### Results for crystals with the zinc-blende structure: maximum zone-centre phonon frequency without LO shift and longitudinal speed of sound

The table lists the maximum zone-centre phonon frequency without LO shift and longitudinal speed of sound of 7 crystals with the zinc-blende structure, calculated with LDA in SIESTA 5.4.2.

```
crystal  max. phonon at Γ, no LO shift (cm⁻¹)  longitudinal speed of sound (km/s)
CdTe                                      157                               3.295
HgS                                       205                               3.304
InSb                                      184                               3.636
InP                                       308                               4.899
GaAs                                      274                               4.959
ZnS                                       298                               5.490
SiGe                                      418                               6.328
```

SiGe has the highest maximum zone-centre phonon frequency without LO shift, at 418 cm⁻¹. CdTe has the lowest, at 157 cm⁻¹. Sorting by maximum zone-centre phonon frequency without LO shift roughly sorts by longitudinal speed of sound too: a higher maximum zone-centre phonon frequency without LO shift mostly goes with a higher longitudinal speed of sound. HgS goes against this tendency. Its maximum zone-centre phonon frequency without LO shift is higher than that of InSb (205 cm⁻¹ against 184 cm⁻¹), yet its longitudinal speed of sound is lower (3.304 km/s against 3.636 km/s).